The table below lists the band gap, ionisation energy and surface energy of 17 films that contain antimony. All values were calculated with PBE in Quantum ESPRESSO 7.5.

| crystal | crystal structure | film | band gap (eV) | ionisation energy (eV) | surface energy (J/m²) |
|---|---|---|---|---|---|
| InSbTe3(010) | Cc | 12.2 Å | 0.87 | 5.08 | 0.13 |
| CdSb4(001) | P2_1/c | 4.5 Å | 0.51 | 4.24 | 0.26 |
| AlGa4SbAs4(100) | Imm2 | 8.3 Å | 0.77 | 4.76 | 0.55 |
| Al3Ga2Sb5(11-20) | R3m | 8.8 Å | 0.74 | 4.72 | 0.49 |
| GaIn3Sb4(010) | Cm | 11.6 Å | 0.49 | 4.53 | 0.36 |
| Al3Ga2Sb4As(11-20) | R3m | 8.7 Å | 0.78 | 4.81 | 0.49 |
| Ga4InSb5(11-20) | R3m | 4.5 Å | 0.96 | 4.83 | 0.32 |
| B3SbP2(11-20) | P3m1 | 8.5 Å | 0.17 | 4.94 | 1.19 |
| GaInSbAs(100) | Pmm2 | 10.9 Å | 0.43 | 4.55 | 0.38 |
| GaIn4Sb5(010) | Cm | 7.0 Å | 0.30 | 4.60 | 0.38 |
| Li3Zn2SbO6(010) | C2/m | 13.7 Å | 2.33 | 5.63 | 0.87 |
| GaSb(110) | zinc blende | 4.4 Å | 0.92 | 4.82 | 0.36 |
| BiSb(11-20) | R3m | 9.0 Å | 0.15 | 4.37 | 0.30 |
| Ga3SbAs2(11-20) | P3m1 | 4.2 Å | 1.26 | 5.09 | 0.37 |
| Li2TaSbO6(11-20) | R-3 | 7.8 Å | 2.12 | 7.16 | 1.30 |
| GaAgSbCl(11-20) | R3m | 6.5 Å | 1.17 | 5.30 | 0.23 |
| Na3Sb(0001) | P6_3/mmc | 14.3 Å | 0.51 | 2.83 | 0.26 |

The ionisation energy ranges from 2.83 eV for Na3Sb(0001) to 7.16 eV for Li2TaSbO6(11-20). Looking down the table, one sees that the ionisation energy mostly follows the band gap: crystals with a larger band gap usually have a higher ionisation energy. The trend does not hold for Al3Ga2Sb5(11-20) and B3SbP2(11-20). Although Al3Ga2Sb5(11-20) has the larger band gap of the two (0.74 eV against 0.17 eV), its ionisation energy is lower than that of B3SbP2(11-20) (4.72 eV against 4.94 eV).